Films with (11-20) faces that contain chlorine: calculated mean nearest-neighbour distance and surface energy

The values in this table were calculated, not taken from elsewhere: mean nearest-neighbour distance and surface energy for 10 films with (11-20) faces that contain chlorine, from MACE-MPA-0 runs in MACE.

```
crystal,crystal structure,film,mean nearest-neighbour distance (Å),surface energy (J/m²)
LiYNCl(11-20),R3m,7.0 Å,2.159,1.0
Ba2PCl(11-20),R-3m,4.6 Å,3.031,0.5
LiInAsCl(11-20),R3m,6.3 Å,2.474,0.4
Li5NCl2(11-20),R-3m,3.6 Å,2.084,0.4
Mg2PCl(11-20),P-6m2,4.5 Å,2.484,0.3
LiCl(11-20),wurtzite,13.7 Å,2.359,0.2
Na3BrCl2(11-20),P-6m2,4.0 Å,2.660,0.2
Cs2GaAgCl6(11-20),P-3m1,11.1 Å,2.633,0.1
Cs6IClO2(11-20),P-6m2,16.2 Å,3.029,0.1
CuCl(11-20),wurtzite,7.7 Å,2.263,0.0
```

I could not see any clear link between the surface energy and the mean nearest-neighbour distance in these results. In terms of mean nearest-neighbour distance, Ba2PCl(11-20) was at the top with 3.031 Å and Li5NCl2(11-20) at the bottom with 2.084 Å.